**Transverse speed of sound and formation energy of crystals of three elements**

The 11 crystals of three elements in the table below were treated with SevenNet-0 in SevenNet, and their calculated transverse speed of sound and formation energy are listed.

```
crystal	structure	transverse speed of sound (km/s)	formation energy (eV/atom)
NbHN	Pmn2_1	2.99	-0.54
Al2In3P5	Imm2	2.80	-0.38
VCr2N3	P-6m2	4.01	-0.68
Co3Ni3Ru2	P4mm	2.49	0.10
ThCs2F6	P-62m	1.67	-3.56
TiCoSb	half-Heusler	2.12	0.02
Nb4As3P	P1	2.61	-0.69
ThCu2H2	P6/mmm	1.84	-0.30
ZnNiTe2	R3m	1.20	-0.28
BaPbF6	R-3m	1.47	-2.67
FeNi2Cu	P2/m	2.61	0.04
```

We find no evident correlation between the transverse speed of sound and the formation energy across these crystals. Separating the table into the 3 crystals that contain nickel and the others gives mean formation energies of -0.05 eV/atom and -1.10 eV/atom respectively.